Volume per atom, formation energy, density and minimum direct gap of selected crystals of space group C2/m

Using GPAW 26.7.0 at the PBEsol level, the volume per atom, formation energy, density and minimum direct gap were obtained for 7 crystals of space group C2/m. They are listed below.

```
crystal	volume per atom (Å³)	formation energy (eV/atom)	density (g/cm³)	minimum direct gap (eV)
Sr2HfSnO6	13.4	-2.88	7.046	4.23
LaAgW2O8	13.6	-2.29	7.555	2.88
Cs2SiS4	30.8	-1.04	3.252	2.58
NaAgH2F4	12.9	-1.77	3.369	2.38
Ba3Ta4Pb3S16	27.4	-1.07	5.288	1.80
SiGe4	22.3	0.01	4.739	0.57
Bi4PBrO4	18.6	-0.95	9.037	0.21
```

At 0.01 eV/atom, the formation energy of SiGe4 is the highest in the table. That of Sr2HfSnO6, −2.88 eV/atom, is the lowest. Crystals with a higher formation energy mostly have a smaller minimum direct gap.

The tendency does not hold for Cs2SiS4 and NaAgH2F4. Although Cs2SiS4 has the higher formation energy of the two (−1.04 eV/atom, −1.77 eV/atom), its minimum direct gap of 2.58 eV is larger than the 2.38 eV of NaAgH2F4. Crystals that contain oxygen (3 of them) have an average formation energy of −2.04 eV/atom, and the others one of −0.97 eV/atom.